## Values of electron affinity, ionisation energy, minimum direct gap and mean nearest-neighbour distance across films that contain germanium

What follows are 15 films that contain germanium with their electron affinity, ionisation energy, minimum direct gap and mean nearest-neighbour distance. Every value comes from our own PBEsol calculations in the unnamed plane-wave code.

```
crystal            crystal structure                     film  electron affinity (eV)  ionisation energy (eV)  minimum direct gap (eV)  mean nearest-neighbour distance (Å)
ZrGeO4(100)                     C2/m                    5.6 Å                   3.052                   6.546                    3.721                               1.8781
HfGeO4(101)                   I4_1/a                    4.4 Å                   3.530                   7.088                    3.648                               1.7978
SiGeO4(110)                   I4_1md                    8.6 Å                   5.422                   8.433                    3.010                               1.7670
GeO2(001)                   P4_12_12                   18.0 Å                   5.983                   8.069                    2.087                               1.7381
GeN2(001)                       Pa-3                    9.4 Å                   3.893                   4.963                    1.691                               1.6142
In2GeTe(110)                   I-42d                    4.5 Å                   3.760                   4.985                    1.264                               2.6754
MgCd3Ge4N8(010)                    –  14 Å, Mg at the surface                   4.425                   5.517                    1.092                               1.9202
TiGeO4(010)                     Cmmm                   16.1 Å                   6.553                   7.633                    1.080                               1.8782
CuGeAsSe(11-20)                  R3m                    3.9 Å                   4.297                   5.215                    0.925                               2.3349
GeSn3C2(11-20)                  P3m1                    3.8 Å                   4.195                   4.824                    0.729                               2.1661
Si2GeC(100)                   Pmn2_1                    8.5 Å                   4.503                   4.833                    0.721                               1.9908
GeSb2Te2Se2(0001)               R-3m                   13.0 Å                   3.836                   4.249                    0.588                               2.8734
Sc2GeTe3Se(010)                 Imm2                   14.5 Å                   4.297                   4.550                    0.531                               2.7123
GeSn2C(100)                   Pmn2_1                    7.8 Å                   4.160                   4.470                    0.530                               2.2663
GeSnSb2Te5(010)                   Cm                   12.2 Å                   4.036                   4.525                    0.529                               2.8398
```

Of all the entries, GeSb2Te2Se2(0001) has the largest mean nearest-neighbour distance, at 2.8734 Å, and GeN2(001) has the smallest, at 1.6142 Å. Where the minimum direct gap is larger, the mean nearest-neighbour distance is usually smaller. Take ZrGeO4(100) (minimum direct gap 3.721 eV, mean nearest-neighbour distance 1.8781 Å) and GeN2(001) (minimum direct gap 1.691 eV, mean nearest-neighbour distance 1.6142 Å). The first has the larger minimum direct gap, but its mean nearest-neighbour distance is larger, which goes against the trend. For GeSn2C(100) the minimum direct gap is 0.530 eV and the mean nearest-neighbour distance is 2.2663 Å. For GeSnSb2Te5(010) the minimum direct gap is almost the same, 0.529 eV, but the mean nearest-neighbour distance is 2.8398 Å.